The maximum shift of a host atom and defect formation energy of point defects in crystals that contain molybdenum

Each row of the table is one of 10 point defects in crystals that contain molybdenum, with its maximum shift of a host atom and defect formation energy as obtained from PET-OMAD-S calculations in UPET.

| crystal | crystal structure | defect | max. shift of a host atom (Å) | defect formation energy (eV) |
|---|---|---|---|---|
| MoO3 | P2_1/c | O interstitial, cell of 33 atoms | 0.799 | 4.20 |
| TaMoCN | P3m1 | N interstitial, cell of 33 atoms | 0.446 | 3.58 |
| AlPtMo6 | Pm-3 | C interstitial, cell of 33 atoms | 0.389 | 2.55 |
| MoSi3C4 | P3m1 | Mo vacancy, cell of 31 atoms | 0.113 | 2.89 |
| Al5Mo | P6_322 | H interstitial, cell of 37 atoms | 0.101 | 0.49 |
| MoP | NiAs type | Mo vacancy, +1% biaxial strain in the (0001) plane, cell of 35 atoms | 0.085 | 0.29 |
| AlMo3 | Pm-3n | Mo vacancy, cell of 31 atoms | 0.080 | 3.36 |
| NiMoP | P-62m | Mo vacancy, cell of 26 atoms | 0.078 | 0.73 |
| Ta3WMo2 | Amm2 | W-on-Ta antisite (next to 4 Mo, 6 Ta and 4 W), cell of 24 atoms | 0.032 | 0.08 |
| TaWMoN3 | P3m1 | Mo-on-W antisite, cell of 24 atoms | 0.022 | -0.41 |

The defect formation energy mostly follows the maximum shift of a host atom, so that a larger maximum shift of a host atom tends to come with a higher defect formation energy. One exception is the C interstitial in AlPtMo6 compared with the Mo vacancy in AlMo3: its maximum shift of a host atom is larger, 0.389 Å against 0.080 Å, but its defect formation energy of 2.55 eV is lower than the 3.36 eV of the Mo vacancy in AlMo3.